Point defects in crystals that contain oxygen and their maximum gap near the Fermi level and maximum atomic spin moment

The table lists the maximum gap near the Fermi level and maximum atomic spin moment of 14 point defects in crystals that contain oxygen. We calculate all values with PBEsol in Quantum ESPRESSO.

```
crystal	crystal structure	defect	max. gap near the Fermi level (eV)	max. spin moment of an atom (μB)
CaSiO3	P-1	Ga-doped, cell of 30 atoms	4.6	0.14
YScTa2O8	P2	Sc-on-Ta antisite (site 2 of 2), cell of 24 atoms	4.0	0.40
Mg2TiGeO6	R3	Al-doped, cell of 40 atoms	3.4	0.10
Mg2ZnO3	P-3m1	Zn vacancy, +3% biaxial strain in the (0001) plane, cell of 23 atoms	3.1	0.20
LaOF	P4/nmm	F vacancy, cell of 23 atoms	3.0	0.04
Li3PO4	Pmn2_1	Br-doped, cell of 32 atoms	2.8	0.12
SrLaAlO4	I4mm	N-doped, cell of 35 atoms	2.3	0.56
ScTaO4	Cmmm	N-doped, −3% biaxial strain in the (100) plane, cell of 24 atoms	2.0	0.47
ZrTi2Pb3O9	Pmm2	Ti vacancy, cell of 29 atoms	1.7	0.74
NaLiNb2O6	R3	8.33% N	1.7	0.53
SiGeSn2O8	C2	Sb-doped, cell of 24 atoms	1.4	0.20
GeO2	I4_1/amd	Ag-doped, cell of 30 atoms	1.1	0.33
CrClO	–	12.5% N, sheet	0.5	2.32
MnO	R-3m	O vacancy, −3.6% biaxial strain in the (0001) plane, cell of 27 atoms	0.4	3.93
```

Crystals with a larger maximum gap near the Fermi level tend to have a smaller maximum atomic spin moment. Compared with Br-doped Li3PO4, the Sc-on-Ta antisite in YScTa2O8 goes against the trend. It has a larger maximum gap near the Fermi level, 4.0 eV instead of 2.8 eV, and still its maximum atomic spin moment of 0.40 μB is larger than the 0.12 μB of Br-doped Li3PO4. The largest maximum atomic spin moment we find is that of the O vacancy in MnO, 3.93 μB, and the smallest maximum atomic spin moment is that of the F vacancy in LaOF, 0.04 μB.